**Crystals of two elements: density and volume per atom**

PET-MAD-S 1.6 calculations in UPET 0.3.1 gave the density and volume per atom listed here for 16 crystals of two elements. No calculation is needed for the mean atomic mass: the formula gives it.

| crystal | structure | density (g/cm³) | mean atomic mass (u) | volume per atom (Å³) |
|---|---|---|---|---|
| La5In3 | P6_3/mcm | 6.316 | 129.88 | 34.1 |
| ZnBi | Pbca | 8.465 | 137.18 | 26.9 |
| Ge7Sn3 | Cm | 5.411 | 86.45 | 26.5 |
| Ge3Sn | R3m | 5.348 | 84.15 | 26.1 |
| CdS | R3m | 4.729 | 72.23 | 25.4 |
| Si3Ge5 | Pm | 4.269 | 55.93 | 21.8 |
| NbAs2 | Pa-3 | 6.255 | 80.92 | 21.5 |
| TiNb | P-3m1 | 6.431 | 70.39 | 18.2 |
| LiAg3 | P6_3/mmc | 8.240 | 82.64 | 16.7 |
| NiSe | NiAs type | 7.565 | 68.83 | 15.1 |
| Li3Ge | Fm-3m | 2.616 | 23.36 | 14.8 |
| Mg2Cu5 | I4/mmm | 6.422 | 52.33 | 13.5 |
| HfNi2 | cubic Laves | 12.170 | 98.63 | 13.5 |
| HfO2 | P2_12_12 | 10.727 | 70.16 | 10.9 |
| RuC2 | Pmmn | 7.317 | 41.70 | 9.5 |
| GeO2 | fluorite | 6.440 | 34.88 | 9.0 |

Crystals with a larger volume per atom mostly have a higher mean atomic mass as well. Compare Si3Ge5 and HfNi2: the volume per atom is 21.8 Å³ against 13.5 Å³, so larger for Si3Ge5, but the mean atomic mass of Si3Ge5, 55.93 u, is lower than the 98.63 u of HfNi2.